Computed effective electron mass and band gap for crystals of three elements

Calculations with TPSS in VASP provided the effective electron mass and band gap of 7 crystals of three elements, which are listed in the table below. Before these calculations, all structures were relaxed with r2SCAN. The mean atomic mass in the table is not a calculated result but follows directly from the chemical formula.

```
crystal	structure	electron mass (mₑ)	mean atomic mass (u)	band gap (eV)
ZnSiN2	R3m	0.22	30.4	0.772
Ga5As4P	R3m	0.05	67.9	0.812
Si7PbC8	Pm	0.27	31.2	0.904
Ti2Si3C5	R3m	0.72	24.0	0.960
TiSnO3	I4/m	1.05	42.9	1.287
BaCu2O2	I4_1/amd	0.35	59.3	1.391
HfSiO4	Fmmm	0.79	45.1	4.588
```

In general, a larger effective electron mass goes with a larger band gap, although the trend is not strict. ZnSiN2 and Ga5As4P run against this tendency. ZnSiN2 has the larger effective electron mass of the two (0.22 mₑ and 0.05 mₑ), while its band gap is smaller (0.772 eV and 0.812 eV).